**Crystals of space group P2/m, calculated volume per atom, density, lattice parameter b and density of states near the Fermi level**

Values of volume per atom, density, lattice parameter b and density of states near the Fermi level for 13 crystals of space group P2/m follow. They were calculated with PBE+D3(BJ) in the unnamed code.

| crystal | volume per atom (Å³) | density (g/cm³) | b (Å) | DOS within 0.2 eV of the Fermi level (states/eV per atom) |
|---|---|---|---|---|
| NbSbS4 | 21.4 | 4.4 | 3.5538 | 0.197 |
| NbSnS4 | 21.1 | 4.5 | 3.5102 | 0.442 |
| CoNiO4 | 10.0 | 5.0 | 2.8144 | 0.465 |
| HfVS4 | 18.8 | 5.3 | 3.4105 | 0.457 |
| TaSnS4 | 21.4 | 5.5 | 3.5138 | 0.407 |
| VPtS4 | 17.4 | 6.0 | 3.4066 | 0.422 |
| NbPtS4 | 18.9 | 6.1 | 3.4978 | 0.613 |
| NbSnSe4 | 23.9 | 6.1 | 3.6207 | 0.474 |
| ScTaSb2Cl2 | 23.0 | 6.5 | 3.1396 | 0.493 |
| TaPtS4 | 19.1 | 7.3 | 3.4984 | 0.578 |
| TaGaTe4 | 27.2 | 7.8 | 3.6515 | 0.511 |
| PtReS4 | 17.4 | 8.1 | 3.3157 | 0.529 |
| ScTaBi2Cl2 | 24.1 | 8.2 | 3.2075 | 0.507 |

NbPtS4 has the highest density of states near the Fermi level (0.613 states/eV per atom), NbSbS4 the lowest density of states near the Fermi level (0.197 states/eV per atom). On the whole, the density of states near the Fermi level is higher where the density is higher. ScTaBi2Cl2 is an exception: its density is higher than that of NbPtS4 (8.2 g/cm³ against 6.1 g/cm³), yet its density of states near the Fermi level is lower (0.507 states/eV per atom against 0.613 states/eV per atom). Along VPtS4 0.422 states/eV per atom, NbPtS4 0.613 states/eV per atom, TaPtS4 0.578 states/eV per atom, where one element descends its group, the density of states near the Fermi level does not change monotonically. Averaged over the 4 crystals that contain platinum, the density of states near the Fermi level is 0.535 states/eV per atom. Over the others it is 0.439 states/eV per atom.